# Computed effective hole mass and band gap for crystals of four elements

The table lists the effective hole mass and band gap of 8 crystals of four elements, which we calculate with PW91 in PySCF 2.15.1. We use crystal structures that were previously relaxed with PBE.

| crystal | hole mass (mₑ) | band gap (eV) |
|---|---|---|
| Cs2Sn2Br3Cl3 (P4mm) | 0.070 | 0.6 |
| Cs2Sn2Br3Cl3 (Pmmm) | 0.073 | 0.6 |
| SiGePb2C4 (P3m1) | 0.259 | 0.6 |
| Al4SbAs2P (Pm) | 0.263 | 0.7 |
| Cs2SnI3Cl3 (R3m) | 0.880 | 0.9 |
| Cs2HfI3Cl3 (R3m) | 0.885 | 2.6 |
| Cs3BiSbBr9 (P3m1) | 1.404 | 2.4 |
| K4Ag2AsP (Amm2) | 1.784 | 1.2 |

The band gap mostly increases along with the effective hole mass: a larger effective hole mass usually comes with a larger band gap. Compared with Cs2HfI3Cl3, K4Ag2AsP has a larger effective hole mass (1.784 mₑ against 0.885 mₑ) but a smaller band gap (1.2 eV against 2.6 eV), contrary to the trend. Close agreement in effective hole mass, 0.880 mₑ for Cs2SnI3Cl3 and 0.885 mₑ for Cs2HfI3Cl3, comes with a clear difference in band gap, 0.9 eV and 2.6 eV.